For 9 point defects in crystals that contain aluminium I calculated change in volume per atom and distance to the site's neighbours with PET-OMat-S. The runs were done in UPET, and the results are in the table.

\begin{tabular}{lrrrr}
\hline
crystal & crystal structure & defect & change in volume (\%) & mean distance to neighbours (Å) \\
\hline
La2Al2I & P6\_3/mmc & 25\% S & -2.9 & 3.1173 \\
Ti2Al3Co & Pmm2 & 16.7\% Ga & -0.5 & 2.7170 \\
Al3InAs3P & R3m & S-doped, cell of 48 atoms & -0.4 & 2.5010 \\
AlN & zinc blende & O-doped, cell of 54 atoms & -0.3 & 1.9749 \\
Al2Ru & Fddd & Re-doped, cell of 24 atoms & 0.5 & 2.6635 \\
Ta3AlC2 & P6\_3/mmc & 5.56\% Zr & 0.9 & 2.2704 \\
GaAlP2 & Pmn2\_1 & 12.5\% Cd, +1.5\% biaxial strain in the (001) plane & 1.0 & 2.5368 \\
K8LiAlP4 & C2/m & 25\% Ge & 4.5 & 2.5296 \\
Al5CuMo2 & P4/mmm & 20\% Hg & 5.4 & 2.8767 \\
\hline
\end{tabular}

In this set, change in volume per atom does not follow distance to the site's neighbours in any clear way. Of all entries, Al5CuMo2 with 20% Hg has the largest change in volume per atom, at 5.4 %. La2Al2I with 25% S has the smallest, at -2.9 %.